The density and mean nearest-neighbour distance of 7 crystals of space group P-6m2 that contain fluorine are given below. These values come from calculations with LDA in SIESTA. One column is not a calculated result. The mean atomic mass follows from the formula of each crystal.

```
crystal    density (g/cm³)  mean atomic mass (u)  mean nearest-neighbour distance (Å)
NaZnCO3F               3.7                    24                                 1.62
Zn2PF                  4.7                    45                                 2.30
Al2SbF                 4.3                    49                                 2.51
Y2BrNF2                5.1                    52                                 2.35
WPF                    9.1                    78                                 2.38
SnSbF                  7.3                    86                                 2.75
NbBi2SbF2              9.4                   112                                 2.76
```

Of all the crystals, NbBi2SbF2 has the largest mean nearest-neighbour distance, with 2.76 Å. At the other end stands NaZnCO3F, with 1.62 Å. A tendency appears when we sort by the mean nearest-neighbour distance. As the mean nearest-neighbour distance becomes larger, the mean atomic mass mostly becomes higher. Al2SbF and Y2BrNF2 run against this tendency. Although Al2SbF has the larger mean nearest-neighbour distance (2.51 Å, compared with 2.35 Å for Y2BrNF2), its mean atomic mass of 49 u is lower than the 52 u of Y2BrNF2. Measured volumes are usually slightly larger than those from LDA. So the calculated densities are slightly too high.